Crystals that contain nickel compared by Fermi velocity and density of states near the Fermi level

The following table gives Fermi velocity and density of states near the Fermi level for each of 6 crystals that contain nickel, as calculated at the revPBE level in Quantum ESPRESSO.

| crystal | mean Fermi velocity (×10⁵ m/s) | DOS within 0.2 eV of the Fermi level (states/eV per atom) |
|---|---|---|
| NiRu2 (fluorite) | 3.3 | 1.75 |
| NiBi (NiAs type) | 5.8 | 0.69 |
| NiS (NiAs type) | 3.2 | 0.69 |
| Ni3Pt (Cu3Au type) | 2.5 | 1.63 |
| NiAs (NiAs type) | 5.2 | 0.62 |
| GaNi (CsCl type) | 6.9 | 0.46 |

At the upper end of the density of states near the Fermi level column stands NiRu2 with 1.75 states/eV per atom. At the lower end stands GaNi with 0.46 states/eV per atom. When the crystals are compared pairwise, the one with the higher Fermi velocity mostly has the lower density of states near the Fermi level. Not every pair follows the rule. For NiRu2 the Fermi velocity is 3.3 ×10⁵ m/s and for NiS it is 3.2 ×10⁵ m/s, yet the density of states near the Fermi level of NiRu2 (1.75 states/eV per atom) is higher than that of NiS (0.69 states/eV per atom). If the table is split into the 3 crystals that belong to the NiAs type and the remainder, the mean density of states near the Fermi level is 0.67 states/eV per atom in the first group and 1.28 states/eV per atom in the second.